### Table of calculated formation energies: crystals of space group C222

Listed below are the formation energies of 12 crystals of space group C222, as calculated with PBE in SIESTA. It should be kept in mind that the mean atomic mass follows from the formula and is not a calculated result.

```
crystal,formation energy (eV/atom),mean atomic mass (u)
ZrTiV2Si8,-0.478,39
Ti8CN3,-1.266,36
TiTa2Si6,-0.540,64
Nb2Al5Ga,-0.408,49
Cr8CN3,-0.322,39
AuPtSn8,-0.127,134
HfTaGe2O8,-2.236,53
LaSc3Si4Ge4,-0.404,56
AlIn4SbAs6,-0.165,88
Ta2WSi6,-0.404,79
Si2Ge3Pb,0.175,80
Si4Ge6SnPb,0.125,73
```

- Values of the formation energy range from -2.236 eV/atom for HfTaGe2O8 to 0.175 eV/atom for Si2Ge3Pb.
- In most cases, the mean atomic mass is higher where the formation energy is higher.
- One deviation is seen for Cr8CN3 compared with TiTa2Si6: the formation energy is higher for Cr8CN3 (-0.322 eV/atom) than for TiTa2Si6 (-0.540 eV/atom), whereas the mean atomic mass of Cr8CN3 (39 u) is lower than that of TiTa2Si6 (64 u).
- The 3 crystals that contain tantalum have a mean formation energy of -1.060 eV/atom, compared with -0.319 eV/atom for the remaining crystals.